Computed defect formation energy, maximum shift of a host atom and outward shift of the neighbours for point defects in crystals that contain copper

Here we look at 7 point defects in crystals that contain copper. For each one, PBEsol calculations in VASP 6.6.1 gave the defect formation energy, maximum shift of a host atom and outward shift of the neighbours shown in the table.

```
crystal,crystal structure,defect,defect formation energy (eV),max. shift of a host atom (Å),mean outward shift of neighbours (Å)
Cu2AuI3,P3m1,"Cu vacancy (site 4 of 4), cell of 35 atoms",-0.37,0.089,-0.008
SrCu2Sb2,P4/nmm,"Cu vacancy (4-fold site), cell of 29 atoms",0.27,0.055,-0.018
Al3Cu2Ir,Cmmm,"Ir vacancy, cell of 23 atoms",1.71,0.157,-0.112
NiCu,R-3m,"Ni vacancy, cell of 31 atoms",1.67,0.038,-0.019
Al4CuRu,I422,"Cu-on-Ru antisite, cell of 24 atoms",1.22,0.082,0.005
Al2Cu,Pmmm,"Cu-on-Al antisite (next to 8 Al and 4 Cu), cell of 36 atoms",-0.02,0.120,-0.046
AlGaCu2O4,P-3m1,"Cu-on-Ga antisite, −1.2% biaxial strain in the (0001) plane, cell of 32 atoms",3.42,0.034,0.027
```

- Crystals with a larger maximum shift of a host atom mostly have a smaller outward shift of the neighbours.
- Not every pair follows this. For the Cu vacancy in Cu2AuI3 and the Ni vacancy in NiCu the maximum shift of a host atom is 0.089 Å and 0.038 Å, and the outward shift of the neighbours is -0.008 Å and -0.019 Å, so the Cu vacancy in Cu2AuI3 has the larger maximum shift of a host atom but the larger outward shift of the neighbours.
- The largest outward shift of the neighbours in the table belongs to the Cu-on-Ga antisite in AlGaCu2O4 (0.027 Å), the smallest to the Ir vacancy in Al3Cu2Ir (-0.112 Å).

The defect energies are for neutral defects, with atoms exchanged with the pure elements.